For 11 crystals of space group C2/m, the table lists minimum direct gaps. These are calculated values, obtained with HSE06 in VASP 6.6.1. I should mention that the crystal structures were relaxed beforehand with r2SCAN+D3(BJ), not with the method used here. Unlike the other values, the mean atomic mass does not depend on the calculations, only on the formula.

\begin{tabular}{lrr}
\hline
crystal & minimum direct gap (eV) & mean atomic mass (u) \\
\hline
CaMg2Cl6 & 6.55 & 33.5 \\
Pt3SnS8 & 2.08 & 80.0 \\
Sb2S3 & 1.76 & 67.9 \\
BiSbS3 & 1.67 & 85.4 \\
WMoTeSe3 & 1.55 & 107.4 \\
As2Se3 & 1.09 & 77.4 \\
Pt3SnSe8 & 1.01 & 111.3 \\
BiSbSe3 & 0.98 & 113.5 \\
Bi4Sb2Te9 & 0.69 & 148.5 \\
BiSbTe3 & 0.57 & 142.7 \\
Sb6Te7Se2 & 0.44 & 118.8 \\
\hline
\end{tabular}

The table suggests that the mean atomic mass tends to be lower in crystals whose minimum direct gap is larger, at least as a rule. There are exceptions, such as BiSbS3 compared with As2Se3. The minimum direct gap is larger for BiSbS3, at 1.67 eV rather than 1.09 eV, and yet the mean atomic mass is higher, at 85.4 u rather than 77.4 u. Comparing Bi4Sb2Te9 with Sb6Te7Se2 turns up another exception. The minimum direct gap of Bi4Sb2Te9 is larger at 0.69 eV, against 0.44 eV for Sb6Te7Se2, whereas its mean atomic mass is higher, at 148.5 u against 118.8 u. The minimum direct gap ranges from 0.44 eV for Sb6Te7Se2 up to 6.55 eV for CaMg2Cl6. In BiSbS3 1.67 eV, BiSbSe3 0.98 eV, BiSbTe3 0.57 eV, where only one element moves down its group, the minimum direct gap goes down steadily.